This table holds surface energy and electron affinity for 8 films with (11-20) faces that contain tellurium. The calculations used PBEsol as implemented in VASP 6.6.1.

| crystal | crystal structure | film | surface energy (J/m²) | electron affinity (eV) |
|---|---|---|---|---|
| CdSiTeC(11-20) | P3m1 | 5.8 Å | 0.44 | 4.52 |
| CdHgTeSe(11-20) | P3m1 | 8.9 Å | 0.17 | 4.44 |
| Zn5Te3S2(11-20) | R3m | 8.2 Å | 0.26 | 3.60 |
| TlBiTe2(11-20) | R-3m | 9.0 Å | 0.33 | 3.91 |
| Pb5Te2S3(11-20) | R-3m | 4.3 Å | 0.25 | 3.30 |
| CdPb3Te4(11-20) | R-3m | 9.0 Å | 0.28 | 4.00 |
| Mg2TeS(11-20) | P3m1 | 4.3 Å | 0.32 | 3.18 |
| Mg2Cd3Te5(11-20) | R3m | 4.6 Å | 0.27 | 3.31 |

Of all crystals here, CdSiTeC(11-20) has the highest surface energy (0.44 J/m²) and CdHgTeSe(11-20) the lowest surface energy (0.17 J/m²). We see no clear link between the surface energy and the electron affinity here.